### Computed net spin moments per atom, crystals that contain nitrogen

We calculate the net spin moments per atom of 8 crystals that contain nitrogen with WC, using FLEUR, and collect the results in the table below. The crystal structures used here are relaxed beforehand with PBE. The formula gives the mean atomic mass, so no calculation enters it.

```
crystal,structure,net moment per atom (μB),mean atomic mass (u)
TiMoN2,P3m1,0.000,43
Fe3PdN,Pm-3m,1.637,58
TbN,rock salt,3.035,86
TiCrN2,P4/mmm,0.617,32
Zr2HfVN4,P4mm,0.197,58
HfCr2AlN4,P2/m,0.626,46
TaRu3N4,P-3m1,0.000,68
Cr2CN,P-3m1,0.215,33
```

We find no clear link between mean atomic mass and net spin moment per atom in these data.